The table below holds 16 crystals of four elements. Its columns give the effective electron mass and minimum direct gap. The values come from calculations with PBEsol+D3(BJ) in GPAW. The crystal structures were relaxed beforehand with PBEsol. Note the difference in origin: the mean atomic mass is set by the formula, while the other values are calculated.

| crystal | mean atomic mass (u) | electron mass (mₑ) | minimum direct gap (eV) |
|---|---|---|---|
| Zn3HgTe2Se2 (Pmm2) | 101.23 | 0.04 | 0.30 |
| AlGaIn2S6 (P-6m2) | 51.87 | 0.09 | 0.38 |
| AlGa2SbAs2 (Imm2) | 73.01 | 0.04 | 0.43 |
| CaMg2BiAs (P3m1) | 74.52 | 0.07 | 0.47 |
| AlGaInAs3 (Imm2) | 72.72 | 0.04 | 0.47 |
| NaLaMg4Sb4 (P2/m) | 74.62 | 0.31 | 0.52 |
| MgZnCdTe3 (P3m1) | 97.48 | 0.09 | 0.98 |
| BaCaPI (Pmm2) | 83.82 | 0.35 | 0.99 |
| AlInAsP (Pmm2) | 61.92 | 0.10 | 1.05 |
| AlGaIn2S6 (R3) | 51.87 | 0.11 | 1.05 |
| ZnCdSnTe3 (P3m1) | 113.22 | 0.42 | 1.13 |
| MgBeCd2Te4 (P3m1) | 96.07 | 0.11 | 1.19 |
| SiGeSn2O8 (Cmm2) | 38.84 | 0.23 | 1.44 |
| MgZn2SeS2 (P3m1) | 49.69 | 0.16 | 1.72 |
| Mg10TeSe8S (Cm) | 51.72 | 0.18 | 1.74 |
| AlGaIn2O6 (P-6m2) | 42.23 | 0.23 | 2.14 |

The range of the minimum direct gap runs from 0.30 eV for Zn3HgTe2Se2 to 2.14 eV for AlGaIn2O6. Crystals with a larger minimum direct gap mostly have a larger effective electron mass as well. This is a tendency, not a strict rule. MgBeCd2Te4 and NaLaMg4Sb4 do not fit the tendency. MgBeCd2Te4 has a larger minimum direct gap (1.19 eV, against 0.52 eV for NaLaMg4Sb4). Its effective electron mass is smaller all the same (0.11 mₑ, against 0.31 mₑ). MgZn2SeS2 and BaCaPI give another counterexample. Here MgZn2SeS2 has a larger minimum direct gap than BaCaPI, at 1.72 eV versus 0.99 eV. But the effective electron mass of MgZn2SeS2 is smaller, at 0.16 mₑ versus 0.35 mₑ.